**Computed Poisson's ratio, elastic constant C12 and elastic constant C13 of crystals of four elements**

The table lists the Poisson's ratio, elastic constant C12 and elastic constant C13 of 17 crystals of four elements, which we calculate with SevenNet-l3i5 in SevenNet.

| crystal | structure | Poisson's ratio | C12 (GPa) | C13 (GPa) |
|---|---|---|---|---|
| NbMoCN | P4/mmm | 0.3879 | 341.4 | 177 |
| TiAlPtRu | P4mm | 0.3996 | 229.2 | 217 |
| HfTi3CN3 | P4mm | 0.2706 | 200.9 | 163 |
| ZrHf2NbN4 | I-4m2 | 0.3313 | 174.4 | 159 |
| Co2NiIrSi8 | R3m | 0.4276 | 136.9 | 146 |
| Ba2TiRuO6 | P4/mmm | 0.2761 | 114.5 | 103 |
| CaZnSn2O6 | R3 | 0.3254 | 113.4 | 58 |
| BaCaZr2O6 | P4/mmm | 0.2974 | 80.2 | 74 |
| LuTaSi2O8 | I-4m2 | 0.3071 | 80.1 | 142 |
| Mg2ZnHgO4 | P4mm | 0.3642 | 57.4 | 82 |
| AlGaIn2Se6 | R3 | 0.4040 | 57.0 | 40 |
| AlB2SbP2 | P3m1 | 0.2242 | 41.6 | 39 |
| Hg4Te2SeS | P4/mmm | 0.3734 | 39.4 | 41 |
| AlIn3Bi2P2 | R3m | 0.3671 | 31.1 | 33 |
| ZnCd2HgTe4 | P3m1 | 0.3424 | 30.1 | 23 |
| AlInBiAs | R3m | 0.3397 | 29.1 | 29 |
| Cs3K2AgSb2 | R-3m | 0.2619 | 7.4 | 4 |

The elastic constant C13 does not follow the Poisson's ratio in any clear way here. The Poisson's ratio reaches its maximum for Co2NiIrSi8 (0.4276) and its minimum for AlB2SbP2 (0.2242). Despite a similar Poisson's ratio, 0.3996 for TiAlPtRu and 0.4040 for AlGaIn2Se6, the two differ clearly in the elastic constant C13: 217 GPa against 40 GPa.